Computed density, band gap and mean nearest-neighbour distance in crystals of space group F-43m

For this exercise I calculated the density, band gap and mean nearest-neighbour distance of 12 crystals of space group F-43m with HSE06, running VASP 6.6.1, and collected the results in the table below.

```
crystal     density (g/cm³)  band gap (eV)  mean nearest-neighbour distance (Å)
LiYbRhSb               9.50            0.0                                2.843
LiScRhSb               7.06            1.2                                2.764
Li2AlPd                4.37            0.0                                2.628
Li2AlPt                7.23            0.0                                2.601
Li2GaRh                5.90            0.0                                2.574
BaCaScTaO6             6.18            4.7                                2.168
Ag4WMoO8               6.69            3.5                                1.985
Li6PIO5                3.13            6.9                                1.870
Li6PBrO5               2.73            7.1                                1.855
Li6PClO5               2.26            7.3                                1.846
ZrSiO4                 2.19            6.4                                1.674
SiPbO4                 3.48            3.1                                1.671
```

The mean nearest-neighbour distance ranges from 1.671 Å for SiPbO4 up to 2.843 Å for LiYbRhSb. Crystals with a higher density mostly have a larger mean nearest-neighbour distance as well.

Not every pair fits. The mean nearest-neighbour distance of Ag4WMoO8 is smaller than that of Li2AlPd (1.985 Å against 2.628 Å), although the density of Ag4WMoO8 is higher (6.69 g/cm³ against 4.37 g/cm³). I find a steady rise in the mean nearest-neighbour distance along Li6PClO5 1.846 Å, Li6PBrO5 1.855 Å, Li6PIO5 1.870 Å, a series in which just one element moves down a group.

These results do not show that every crystal here can be made, and a few exist only on paper.